**A computational survey of band gaps in crystals that contain sulfur**

For 8 crystals that contain sulfur, the band gaps were determined by calculation. The method was r2SCANh and the code was VASP. The crystal structures had previously been relaxed with HSE06+D3. The mean atomic mass requires no calculation, as it is fixed by the chemical formula.

| crystal | structure | band gap (eV) | mean atomic mass (u) |
|---|---|---|---|
| SiS2 | P2_1/c | 4.27 | 30.74 |
| GeS2 | P2_1/c | 3.57 | 45.58 |
| H6C8S | P2_1 | 3.50 | 8.95 |
| SnS2 | P2_1/c | 3.04 | 60.94 |
| GaS | R-3m | 2.64 | 50.89 |
| HgS | P3_221 | 2.52 | 116.33 |
| SiS2 | CdI2 type | 2.31 | 30.74 |
| H5C9SClO | P-1 | 2.01 | 11.57 |

The band gap is largest for SiS2 (P2_1/c), at 4.27 eV, and smallest for H5C9SClO, at 2.01 eV. The mean atomic mass and the band gap do not appear to be related in any systematic way here. A monotonic decrease in the band gap is found for SiS2 (P2_1/c) 4.27 eV, GeS2 3.57 eV, SnS2 3.04 eV, whose members differ by one element from the same group.